### Point defects in crystals that contain titanium and their calculated maximum shift of a host atom and defect formation energy

Below are the maximum shift of a host atom and defect formation energy of 18 point defects in crystals that contain titanium. They were calculated with PBEsol. The program was Quantum ESPRESSO.

```
crystal   crystal structure                                                defect  max. shift of a host atom (Å)  defect formation energy (eV)
Ti3Al              P6_3/mmc                      H interstitial, cell of 25 atoms                           0.02                         -0.83
Ti2NiMo             Heusler                   Ti-on-Mo antisite, cell of 32 atoms                           0.03                          0.88
Hf2TiN3               P-3m1                   Hf-on-Ti antisite, cell of 24 atoms                           0.03                          0.02
Zr2TiN3               P-3m1            N vacancy (next to 6 Zr), cell of 23 atoms                           0.04                          3.59
Ti2CN                  R-3m            Ti vacancy (next to 6 C), cell of 31 atoms                           0.06                          8.18
SrTiO3     cubic perovskite                          Sr vacancy, cell of 39 atoms                           0.08                          8.78
TiAlNi2             Heusler                          Ni vacancy, cell of 31 atoms                           0.08                          1.37
Ti3InN4               Pm-3m                   Ti-on-In antisite, cell of 32 atoms                           0.09                         -6.40
TiNiGe                 Pnma                      H interstitial, cell of 25 atoms                           0.09                          0.05
TiMoN2                P-3m1                          Ti vacancy, cell of 35 atoms                           0.13                          4.35
TiSi3O8                Cmmm     Ti-on-Si antisite (site 2 of 2), cell of 24 atoms                           0.16                         -0.54
HfTi2VO8                 Pm             O vacancy (site 6 of 8), cell of 23 atoms                           0.19                          6.03
TiSi5C6                P3m1      Si-on-C antisite (site 4 of 6), cell of 48 atoms                           0.29                          3.98
TiPdGe                P-62m  Ge vacancy (next to 6 Pd and 3 Ti), cell of 26 atoms                           0.33                          1.55
SrTiSeO2               P4mm                           O vacancy, cell of 29 atoms                           0.34                          4.99
Ti2AlN             P6_3/mmc                      O interstitial, cell of 33 atoms                           0.36                         -3.25
Ti2GaC             P6_3/mmc                      O interstitial, cell of 33 atoms                           0.46                         -2.76
HfTiO4                I-4m2                          Hf vacancy, cell of 29 atoms                           0.47                         17.04
```

The maximum shift of a host atom does not follow the defect formation energy in any clear way here. The Hf vacancy in HfTiO4 has the largest maximum shift of a host atom in the table, at 0.47 Å. The H interstitial in Ti3Al has the smallest, at 0.02 Å. The mean maximum shift of a host atom is 0.07 Å for the 3 crystals that contain nickel. It is 0.20 Å for all other crystals.

All defects here carry no charge. The energies refer to exchanging atoms with the pure elements.